**Results for crystals of space group Cm: transverse speed of sound, mean nearest-neighbour distance, estimated Vickers hardness and maximum zone-centre phonon frequency without LO shift**

The following table contains calculated transverse speed of sound, mean nearest-neighbour distance, estimated Vickers hardness and maximum zone-centre phonon frequency without LO shift for 18 crystals of space group Cm. The calculations were done with PBEsol in the unnamed code.

| crystal | transverse speed of sound (km/s) | mean nearest-neighbour distance (Å) | estimated Vickers hardness (GPa) | max. phonon at Γ, no LO shift (cm⁻¹) |
|---|---|---|---|---|
| AlIn4Sb5 | 2.01 | 2.759 | 3.31 | 294.0 |
| Al2Ga3InSb6 | 2.32 | 2.663 | 4.18 | 311.6 |
| AlGaIn2Sb3As | 2.21 | 2.599 | 3.92 | 322.1 |
| Al2GaSb2As | 2.68 | 2.527 | 4.94 | 339.3 |
| AlGaInAs3 | 2.68 | 2.478 | 5.37 | 346.9 |
| Ga3SbAsP | 2.83 | 2.421 | 6.20 | 349.5 |
| GaIn3P4 | 2.78 | 2.450 | 5.42 | 351.9 |
| Ga6SbAsP4 | 3.15 | 2.382 | 7.04 | 372.4 |
| Al5Ga3Sb4As4 | 2.60 | 2.521 | 4.54 | 375.3 |
| Ga7AsP6 | 3.45 | 2.359 | 7.79 | 377.9 |
| AlGa2In2P5 | 3.17 | 2.395 | 6.28 | 418.1 |
| AlGaIn2AsP3 | 2.94 | 2.417 | 5.73 | 420.2 |
| AlGaIn2P4 | 3.10 | 2.404 | 5.96 | 425.2 |
| AlGa5As2P4 | 3.36 | 2.369 | 7.32 | 427.3 |
| Al4AsP3 | 4.02 | 2.376 | 6.66 | 430.4 |
| Si7Ge4C | 3.94 | 2.228 | 8.56 | 621.8 |
| AlGa3P2N2 | 3.89 | 2.042 | 10.14 | 656.4 |
| AlB5As2P4 | 5.51 | 2.012 | 16.59 | 787.0 |

There is a general tendency for the mean nearest-neighbour distance to be smaller when the transverse speed of sound is higher. For Al4AsP3 and Ga7AsP6, the trend is reversed: Al4AsP3 has the higher transverse speed of sound of the two (4.02 km/s and 3.45 km/s), but the mean nearest-neighbour distance of Al4AsP3 (2.376 Å) is larger than that of Ga7AsP6 (2.359 Å). The mean transverse speed of sound is 2.54 km/s among the 7 crystals that contain antimony and 3.53 km/s among the others.